### A data brief on crystals that contain palladium: maximum atomic spin moment and Fermi velocity

The maximum atomic spin moment and Fermi velocity shown for the following 13 crystals that contain palladium were obtained by calculation, with r2SCAN as the method and VASP 6.6.1 as the code. Mean atomic masses are derived from the formulas and are not outputs of the calculations.

| crystal | structure | mean atomic mass (u) | max. spin moment of an atom (μB) | mean Fermi velocity (×10⁵ m/s) |
|---|---|---|---|---|
| NiPd | P-3m1 | 82.56 | 0.9 | 2.376 |
| Co2PdGe | Heusler | 74.23 | 1.6 | 3.388 |
| CoPd | NiAs type | 82.68 | 2.1 | 3.543 |
| CoPd | WC type | 82.68 | 2.1 | 3.660 |
| CoNiPdPt | P2/m | 104.78 | 2.1 | 3.720 |
| CoPdPtRu | Pmmm | 115.38 | 2.2 | 4.228 |
| Fe3Pd | Cu3Au type | 68.49 | 3.0 | 3.146 |
| FeCoPdPt | Pmmm | 104.07 | 3.3 | 5.228 |
| MnCoNiPd | Pmm2 | 69.75 | 3.9 | 4.561 |
| MnFeNiPd | P4mm | 68.97 | 3.9 | 3.959 |
| MnCoPdPt | Pmmm | 103.84 | 4.0 | 4.407 |
| MnNiPdPt | P2/m | 103.78 | 4.0 | 4.898 |
| MnPdSb | half-Heusler | 94.37 | 4.2 | 8.597 |

- Among these crystals, MnPdSb has the largest maximum atomic spin moment (4.2 μB) and NiPd the smallest (0.9 μB).
- On the whole, the maximum atomic spin moment and the Fermi velocity rise together: a larger maximum atomic spin moment mostly goes with a higher Fermi velocity.
- For Fe3Pd and CoPd (WC type), the relation is reversed. The maximum atomic spin moment of Fe3Pd is larger (3.0 μB against 2.1 μB), but its Fermi velocity is lower (3.146 ×10⁵ m/s against 3.660 ×10⁵ m/s).
- MnCoPdPt and FeCoPdPt also run against the tendency: MnCoPdPt has the larger maximum atomic spin moment (4.0 μB against 3.3 μB), yet its Fermi velocity is lower (4.407 ×10⁵ m/s against 5.228 ×10⁵ m/s).
- Of the crystals listed, 5 contain manganese. Their mean maximum atomic spin moment is 4.0 μB, compared with 2.2 μB for the others.